**Point defects in crystals that contain palladium and their calculated density of states near the Fermi level and distance to the site's neighbours**

This table covers 10 point defects in crystals that contain palladium. For each crystal it gives the density of states near the Fermi level and distance to the site's neighbours. The values come from calculations with HSE06, run in the unnamed code.

| crystal | crystal structure | defect | DOS within 0.4 eV of the Fermi level (states/eV per atom) | mean distance to neighbours (Å) |
|---|---|---|---|---|
| Pd9Sn2Bi | P4/mmm | Pb-doped, cell of 24 atoms | 0.266 | 2.86 |
| Pd | fcc | Ca-doped, cell of 27 atoms | 1.209 | 2.80 |
| V3Pd | Pm-3n | 4.17% Mo | 0.860 | 2.79 |
| TiPd3 | P6_3/mmc | 2.78% Au | 0.305 | 2.78 |
| NiCuPd4Sn2 | Pmmm | 6.25% Pt | 0.295 | 2.78 |
| Ti2Pd | I4/mmm | 11.1% Pt | 0.499 | 2.73 |
| PdTe2 | CdI2 type | Cu-doped, cell of 27 atoms | 0.385 | 2.72 |
| AlPd | CsCl type | Au-doped, cell of 32 atoms | 0.278 | 2.69 |
| CuPd | CsCl type | 12.5% Pt | 0.438 | 2.65 |
| PdSe2 | Pa-3 | Ni-doped, cell of 24 atoms | 0.449 | 2.47 |

The highest density of states near the Fermi level belongs to Ca-doped Pd. The lowest density of states near the Fermi level belongs to Pb-doped Pd9Sn2Bi. Sorting these crystals by density of states near the Fermi level gives no clear pattern in the distance to the site's neighbours.